**Calculated band gap and electron affinity of films that contain tellurium**

We consider 8 films that contain tellurium. Their band gap and electron affinity were calculated at the r2SCAN level with the unnamed plane-wave code and are listed in the table. The geometries were taken from a preceding relaxation with PBEsol.

\begin{tabular}{lrrrr}
\hline
crystal & crystal structure & film & band gap (eV) & electron affinity (eV) \\
\hline
ScGe2SbTe5(010) & Cm & 8.9 Å & 0.317 & 4.42 \\
Sn2Pb3Te4Se(100) & I4mm & 6.7 Å & 0.185 & 4.10 \\
Zn5Te2S3(100) & C2 & 17.8 Å & 1.606 & 4.07 \\
Sn3Te2Se(10-10) & P-3m1 & 15.1 Å & 0.218 & 4.05 \\
GeSn4Te2S3(010) & R3m & 4.2 Å & 1.327 & 3.63 \\
CdTe(110) & zinc blende & 9.2 Å & 1.920 & 3.60 \\
Pb4TeSe2S(110) & P4mm & 6.1 Å & 1.350 & 3.06 \\
ZnBe2CdTe3Se(010) & Cm & 4.1 Å & 3.100 & 2.73 \\
\hline
\end{tabular}

Of all entries, ZnBe2CdTe3Se(010) shows the largest band gap and Sn2Pb3Te4Se(100) the smallest, at 3.100 eV and 0.185 eV respectively. The electron affinity and the band gap broadly move in opposite directions: a larger electron affinity usually goes with a smaller band gap. Compared with GeSn4Te2S3(010), Zn5Te2S3(100) has a larger electron affinity (4.07 eV versus 3.63 eV) but a band gap that is larger (1.606 eV versus 1.327 eV), contrary to the general tendency. Taking only the 3 crystals that contain tin, the mean band gap comes to 0.577 eV. Over all other entries it is 1.659 eV. With almost equal electron affinities (4.10 eV for Sn2Pb3Te4Se(100), 4.07 eV for Zn5Te2S3(100)), the two crystals still differ distinctly in band gap: 0.185 eV against 1.606 eV.